My calculations with r2SCAN in GPAW gave the band gap, electron affinity and ionisation energy of the 17 films that contain aluminium shown in the table. The atomic positions and cell shapes come from a relaxation that I had done before with PBEsol.

```
crystal              crystal structure                     film  band gap (eV)  electron affinity (eV)  ionisation energy (eV)
Al2GaAs2P(11-20)                  P3m1                    5.9 Å          0.583                   5.021                    5.60
Al2Ga3AsP4(010)                     Cm                    5.8 Å          0.641                   5.047                    5.69
Al4Ga2Bi3Sb3(11-20)                  –   9 Å, Bi at the surface          0.720                   3.796                    4.52
Al2GaIn2P5(010)                     Cm                    6.0 Å          0.833                   4.862                    5.69
AlAs(110)                            –  14 Å, As at the surface          1.153                   4.483                    5.64
Al2GaP2N(100)                     Imm2                    9.0 Å          1.199                   4.244                    5.44
AlGaCu2O4(10-10)                 P-3m1                   12.6 Å          1.225                   3.747                    4.97
AlGaInAs3(010)                      Cm                    8.2 Å          1.405                   3.953                    5.36
AlGa2AsP2(010)                    Imm2                    7.8 Å          1.413                   4.186                    5.60
Al3As2P(11-20)                    P3m1                    7.9 Å          1.501                   4.276                    5.78
Al2AsP(11-20)                      R3m                    7.9 Å          1.550                   4.295                    5.84
AlGaBP3(010)                      Imm2                    3.6 Å          1.551                   3.858                    5.41
Al2GaP3(100)                     I-4m2                    7.7 Å          1.635                   4.288                    5.92
Al2GaAsP2(11-20)                  P3m1                    3.9 Å          2.324                   3.684                    6.01
AlGa2P3(100)                     I-4m2                    3.9 Å          2.336                   3.664                    6.00
Al2GaInP4(010)                      Cm                    3.9 Å          2.344                   3.675                    6.02
GaAlN2(11-20)                     P3m1                    7.9 Å          2.661                   3.272                    5.93
```

I found the largest electron affinity for Al2Ga3AsP4(010), at 5.047 eV, while the smallest belongs to GaAlN2(11-20), at 3.272 eV. Crystals with a larger electron affinity mostly have a smaller band gap, though this is a tendency and not a strict rule. An example that breaks the pattern is Al2AsP(11-20) compared with Al4Ga2Bi3Sb3(11-20). Its electron affinity (4.295 eV) is larger than that of Al4Ga2Bi3Sb3(11-20) (3.796 eV), and still its band gap (1.550 eV) is larger than the 0.720 eV of Al4Ga2Bi3Sb3(11-20). The comparison of Al2GaP3(100) with AlGaCu2O4(10-10) breaks the tendency too: Al2GaP3(100) has a larger electron affinity, 4.288 eV rather than 3.747 eV, but a band gap that is larger, 1.635 eV rather than 1.225 eV.